## Table: formation energies of crystals that contain ruthenium

Below: formation energies for 7 crystals that contain ruthenium, as calculated with PBEsol in Quantum ESPRESSO. The column for mean atomic mass came from the chemical formula alone, not from any calculation.

```json
[
  {"crystal": "Co2NiRu2Si10", "structure": "R3m", "mean atomic mass (u)": 44.0, "formation energy (eV/atom)": -0.46},
  {"crystal": "Sr2RuSnO6", "structure": "I4/m", "mean atomic mass (u)": 49.1, "formation energy (eV/atom)": -2.03},
  {"crystal": "TiVMnRu", "structure": "P4mm", "mean atomic mass (u)": 63.7, "formation energy (eV/atom)": -0.45},
  {"crystal": "BaRu2PbO6", "structure": "P4/mmm", "mean atomic mass (u)": 64.3, "formation energy (eV/atom)": -1.42},
  {"crystal": "CoCuRu", "structure": "P3m1", "mean atomic mass (u)": 74.5, "formation energy (eV/atom)": 0.22},
  {"crystal": "TaRuBi", "structure": "half-Heusler", "mean atomic mass (u)": 163.7, "formation energy (eV/atom)": 0.02},
  {"crystal": "Ir2RuW", "structure": "Pmm2", "mean atomic mass (u)": 167.3, "formation energy (eV/atom)": -0.26}
]
```

At the top of the range for formation energy stood CoCuRu with 0.22 eV/atom, and at the bottom stood Sr2RuSnO6 with -2.03 eV/atom. In most cases, a crystal with a higher mean atomic mass also showed a higher formation energy. Ir2RuW and CoCuRu were one exception. Although Ir2RuW had the higher mean atomic mass (167.3 u, against 74.5 u for CoCuRu), its formation energy of -0.26 eV/atom was lower than the 0.22 eV/atom of CoCuRu.